## Values of minimum direct gap, volume per atom and density for crystals of three elements

The table below lists the minimum direct gap, volume per atom and density of 12 crystals of three elements, calculated with PBE+D2 in Quantum ESPRESSO.

```
crystal          structure  minimum direct gap (eV)  volume per atom (Å³)  density (g/cm³)
Li7AgO4              P-43m                     2.72                  9.14            3.338
SrTiO3    cubic perovskite                     2.22                 12.03            5.065
Al3As2P               P3m1                     2.21                 21.69            3.341
InBrO                 Pmmn                     2.19                 21.25            5.488
LiMgAs        half-Heusler                     1.81                 19.17            3.065
MoTeS                  R3m                     1.42                 21.16            6.686
Al4As3P              P-43m                     1.30                 21.88            3.450
SrTiN2              P4/nmm                     0.84                 14.34            4.733
InAlN2                 R3m                     0.83                 13.10            5.380
Al3SbAs2              P3m1                     0.80                 24.47            3.988
ScAlN2              P4/mmm                     0.74                 10.11            4.106
TiBrN                 Pmmn                     0.61                 18.37            4.272
```

At 6.686 g/cm³, MoTeS has the highest density in the table, and LiMgAs, at 3.065 g/cm³, has the lowest. Knowing the minimum direct gap of a crystal in this table gives little indication of its density.

Separating the 4 crystals that contain arsenic from the rest gives mean density values of 3.461 g/cm³ and 4.883 g/cm³ respectively. The density of SrTiO3 is 5.065 g/cm³, that of Al3As2P is 3.341 g/cm³, even though their minimum direct gap is nearly identical (2.22 eV and 2.21 eV).